Crystals that contain cobalt: degree of spin polarisation near the Fermi level and Young's modulus

The table below lists the degree of spin polarisation near the Fermi level and Young's modulus of 8 crystals that contain cobalt, all calculated with PBE in VASP 6.6.1.

| crystal | structure | degree of spin polarisation (%) | Young's modulus (GPa) |
|---|---|---|---|
| Al2CoNi | I4/mmm | 15.33 | 184 |
| Fe2CoAg | Pmmm | 57.93 | 116 |
| TiMnCo2 | Heusler | 59.72 | 208 |
| Co2PdPt | Pmmm | 70.82 | 245 |
| CoCu3 | Cu3Au type | 71.85 | 136 |
| YCoO3 | cubic perovskite | 72.27 | 155 |
| Co3Cu | Cu3Au type | 73.32 | 213 |
| GaFe2Co | P4/mmm | 75.10 | 165 |

The highest degree of spin polarisation near the Fermi level in the table belongs to GaFe2Co (75.10 %), and the lowest to Al2CoNi (15.33 %). Knowing the degree of spin polarisation near the Fermi level of a crystal in this set says little about its Young's modulus. Consider YCoO3 and Co3Cu: their degrees of spin polarisation near the Fermi level nearly coincide (72.27 % and 73.32 %), whereas the Young's modulus is 155 GPa for the former and 213 GPa for the latter.